Table 1 gives calculated values of density and lattice parameter a for 7 crystals of space group P6_3mc that contain sulfur. The calculations used PET-MAD-S 1.6+D3(BJ) and were run in UPET. The mean atomic mass requires no calculation beyond the formula of each crystal.

| crystal | density (g/cm³) | mean atomic mass (u) | a (Å) |
|---|---|---|---|
| MoTeS | 6.7 | 85.2 | 3.35 |
| SnS2 | 4.4 | 60.9 | 3.66 |
| GaInS2 | 4.3 | 62.2 | 3.72 |
| SnSeS | 5.2 | 76.6 | 3.74 |
| Ga2SeS | 4.5 | 62.6 | 3.66 |
| WTeS | 9.0 | 114.5 | 3.33 |
| WSeS | 8.5 | 98.3 | 3.23 |

Where the density is higher, the lattice parameter a is usually smaller. SnSeS runs against this tendency when compared with SnS2. Its density is higher, with 5.2 g/cm³ as opposed to 4.4 g/cm³. Its lattice parameter a, however, is larger, with 3.74 Å as opposed to 3.66 Å. The lattice parameter a ranges from 3.23 Å for WSeS to 3.74 Å for SnSeS.